### Computed maximum atomic spin moments for crystals of space group R-3m

Listed below are 11 crystals of space group R-3m together with their maximum atomic spin moments, as calculated with PBE using the unnamed plane-wave code. The mean atomic mass follows from the chemical formula, so it does not depend on the calculations.

| crystal | max. spin moment of an atom (μB) | mean atomic mass (u) |
|---|---|---|
| Ni3Sb | 0.6 | 74 |
| Ni4Pd | 0.8 | 68 |
| TiNbAl2Co4 | 0.9 | 54 |
| GaTlCo4Re2 | 1.2 | 110 |
| Co2Cu3 | 1.7 | 62 |
| AlCoAg2 | 1.9 | 75 |
| Ti2MnB6 | 2.2 | 24 |
| K4MnPtF12 | 2.4 | 35 |
| GaTlFe2Co4 | 2.8 | 78 |
| FeO | 3.3 | 36 |
| GdYP2 | 6.9 | 77 |

The maximum atomic spin moment ranges from 0.6 μB for Ni3Sb to 6.9 μB for GdYP2. The mean atomic mass and the maximum atomic spin moment show no clear relation in this table.